### Sulfur-doped crystals and their distance to the site's neighbours, change in volume per atom, substitution energy and density of states near the Fermi level

We have now calculated the distance to the site's neighbours, change in volume per atom, substitution energy and density of states near the Fermi level for 9 sulfur-doped crystals, using r2SCAN in the unnamed plane-wave code, and the results are collected in the table.

```
crystal     crystal structure                     defect  mean distance to neighbours (Å)  change in volume (%)  substitution energy (eV)  DOS within 0.4 eV of the Fermi level (states/eV per atom)
Nb2AsP                   Imm2  S-doped, cell of 36 atoms                            2.570                -0.648                     -0.90                                                       0.26
Hf5C3N2                  R-3m  S-doped, cell of 30 atoms                            2.509                 2.499                      0.12                                                       0.21
Zr8CN7                   C2/m  S-doped, cell of 32 atoms                            2.504                 2.995                      2.00                                                       0.29
PdTe2               CdI2 type  S-doped, cell of 54 atoms                            2.499                -0.643                      0.33                                                       0.47
Pt3Te4                   R-3m  S-doped, cell of 28 atoms                            2.496                -1.204                      0.29                                                       0.32
Hf2TiNb3N6               P3m1  S-doped, cell of 48 atoms                            2.376                 2.071                      3.22                                                       0.31
In2Ni3Se2                R-3m  S-doped, cell of 28 atoms                            2.142                -0.755                     -0.47                                                       0.47
RuO2                     Pa-3  S-doped, cell of 48 atoms                            2.130                 1.905                      2.57                                                       0.52
RuO3                   P6_322  S-doped, cell of 24 atoms                            1.960                 4.459                      0.62                                                       0.48
```

None of the other crystals reaches the density of states near the Fermi level of S-doped RuO2, which is 0.52 states/eV per atom, and none goes below that of S-doped Hf5C3N2, which is 0.21 states/eV per atom. Where the density of states near the Fermi level is higher, the distance to the site's neighbours is usually smaller. Compare S-doped PdTe2 with S-doped Hf2TiNb3N6. The density of states near the Fermi level is higher for S-doped PdTe2 (0.47 states/eV per atom against 0.31 states/eV per atom), but the distance to the site's neighbours of S-doped PdTe2 is larger (2.499 Å against 2.376 Å).

For these defects, which are neutral, the energies assume atoms are exchanged with the pure elements.